# Calculated mean nearest-neighbour distance and surface energy of films that contain oxygen

Below are the mean nearest-neighbour distance and surface energy of 14 films that contain oxygen. All values come from calculations with PET-MAD-S 1.6 in UPET.

```
crystal         crystal structure    film  mean nearest-neighbour distance (Å)  surface energy (J/m²)
Ti2GeO6(001)                   C2  11.9 Å                               1.7315                    1.8
YVO4(110)                I4_1/amd  10.1 Å                               1.7998                    0.9
BiVO4(001)                 I4_1/a   5.8 Å                               1.8100                    0.4
ZnGeO3(11-20)                 R-3  10.0 Å                               1.8626                    1.4
CoPdO2(11-20)                R-3m   8.4 Å                               1.8856                    2.0
HfTiO4(001)                  C2/m   6.5 Å                               1.8911                    0.6
LiNiO2(001)              I4_1/amd   8.3 Å                               1.9047                    1.6
InCuO2(11-20)                 R3m   5.2 Å                               1.9248                    0.9
HfTa2NbO8(010)               Imm2   3.5 Å                               1.9363                    1.4
Cr2CO(11-20)                P-6m2   8.2 Å                               1.9478                    2.3
HfO2(100)                  Pca2_1  10.4 Å                               2.0026                    1.5
Sr2TiSnO6(100)               I4/m   5.7 Å                               2.0072                    1.1
CdSnO3(001)                  Pnma  11.1 Å                               2.0894                    1.4
Cd5HgO6(010)                 C2/m  15.0 Å                               2.3001                    1.5
```

Between the mean nearest-neighbour distance and the surface energy, no clear relation can be seen in these results. Among these crystals, Cr2CO(11-20) has the highest surface energy, at 2.3 J/m², while BiVO4(001) has the lowest, at 0.4 J/m².